I ran PBEsol calculations in VASP 6.6.1 for 13 films that contain oxygen, and the table gives the minimum direct gap, electron affinity, ionisation energy and mean nearest-neighbour distance that came out of them.

| crystal | crystal structure | film | minimum direct gap (eV) | electron affinity (eV) | ionisation energy (eV) | mean nearest-neighbour distance (Å) |
|---|---|---|---|---|---|---|
| La2SeO2(11-20) | P-3m1 | 6.1 Å | 2.089 | 2.012 | 4.00 | 2.444 |
| MgZnO2(010) | C2/m | 4.5 Å | 0.215 | 4.303 | 4.46 | 2.033 |
| NaTaO3(001) | Pnma | 10.9 Å | 2.921 | 3.432 | 6.35 | 1.993 |
| Li2O(111) | antifluorite | 10.6 Å | 3.024 | 0.926 | 3.95 | 1.982 |
| PbGeO3(001) | C2/m | 6.7 Å | 2.002 | 3.935 | 5.83 | 1.954 |
| AlInO3(11-20) | R3m | 9.7 Å | 1.411 | 4.374 | 5.73 | 1.897 |
| YCuO2(11-20) | R-3m | 7.0 Å | 2.324 | 1.886 | 3.99 | 1.887 |
| MgNb2O5(001) | Cmcm | 4.9 Å | 1.278 | 3.844 | 5.12 | 1.882 |
| AlAgO2(010) | Pna2_1 | 6.9 Å | 1.051 | 5.045 | 5.93 | 1.855 |
| K2SCl2O5(010) | – | 11 Å, S at the surface | 3.460 | 2.852 | 6.30 | 1.783 |
| V2Zn2O7(110) | C2/m | 5.0 Å | 2.447 | 5.255 | 7.66 | 1.767 |
| SiGeN2O(001) | P2_1 | 9.6 Å | 2.932 | 3.846 | 6.52 | 1.701 |
| SiO2(0001) | P3_221 | 9.1 Å | 3.743 | 4.707 | 8.39 | 1.595 |

The largest mean nearest-neighbour distance in the table belongs to La2SeO2(11-20), at 2.444 Å, and the smallest to SiO2(0001), at 1.595 Å. On the whole, the ionisation energy is lower where the mean nearest-neighbour distance is larger, though not in every case. The tendency does not hold for NaTaO3(001) and MgNb2O5(001). The mean nearest-neighbour distance of NaTaO3(001) is 1.993 Å and that of MgNb2O5(001) is 1.882 Å, but the ionisation energy of NaTaO3(001), 6.35 eV, is higher than the 5.12 eV of MgNb2O5(001). I find almost the same mean nearest-neighbour distance for YCuO2(11-20) and AlAgO2(010), 1.887 Å against 1.855 Å, while the ionisation energy differs clearly: 3.99 eV against 5.93 eV.